**Crystals that contain bromine: minimum optical phonon frequency and formation energy**

For 15 crystals that contain bromine, the minimum optical phonon frequency and formation energy were calculated with SevenNet-0, using SevenNet, and the results are collected in the table.

```
crystal             structure  min. optical phonon at Γ (cm⁻¹)  formation energy (eV/atom)
CsRb3Br2F2             I4/mmm                           −78.68                      −2.130
Rb2SrCaBr6             P2_1/c                            18.40                      −2.095
K3LaBr6                 Fm-3m                           −37.13                      −1.912
RbZn2BBr2O3               R32                            31.88                      −1.817
Na5Br4F                I4/mmm                           −99.32                      −1.765
Li4BrCl3               P4/mmm                          −167.96                      −1.552
Cs3PBr6                 Fm-3m                           −29.11                      −1.245
RbGeBr3      cubic perovskite                           −95.32                      −1.192
K3PBr6                  Fm-3m                           −39.21                      −1.182
Cs2CuAsBr6              Fm-3m                           −92.77                      −1.071
Na2PBrO8                   P3                           −58.17                      −0.928
Tl2SeBr6                Fm-3m                           −27.57                      −0.618
Hg2AsBr                  P3m1                           −71.23                      −0.094
Au2BrO3                  R-3m                           −30.35                       0.037
Ni2BrN                  P-6m2                           −76.47                       0.451
```

The minimum optical phonon frequency and the formation energy show no clear relation in this table. A mean formation energy of −1.808 eV/atom is found for the 4 crystals that contain rubidium, compared with −0.898 eV/atom for all others. In the formation energy column, the top value is found for Ni2BrN and the bottom value for CsRb3Br2F2, 0.451 eV/atom and −2.130 eV/atom respectively. The phonon frequencies are listed in the table below, and any negative entry is to be read as an imaginary frequency. Where such an entry appears, the structure is not stable in the form given.